**Crystals that contain scandium: electronic permittivity and minimum direct gap**

This entry collects electronic permittivity and minimum direct gap for 10 crystals that contain scandium. None of the values is measured: I calculated all of them in VASP 6.6.1 with PBEsol.

```
crystal	structure	electronic relative permittivity	minimum direct gap (eV)
ScInF6	R-3	2.252	5.933
RbScO2	R-3m	4.109	3.605
YScAl2O6	Imm2	4.393	3.832
SrLaScO4	I4mm	4.700	3.285
ScAl2B3N6	P31m	5.790	3.572
ScAlCu2O4	C2/m	5.977	2.053
ScAlB2N4	R3m	6.432	2.688
ScN	zinc blende	6.752	2.349
ScAgS2	P3m1	8.905	1.888
YSc2Al2N5	R-3m	9.020	1.320
```

I find the largest minimum direct gap for ScInF6 and the smallest for YSc2Al2N5, at 5.933 eV and 1.320 eV respectively. On the whole, the minimum direct gap is smaller where the electronic permittivity is higher. YScAl2O6 has a higher electronic permittivity than RbScO2 (4.393 against 4.109), yet its minimum direct gap is larger: 3.832 eV against 3.605 eV.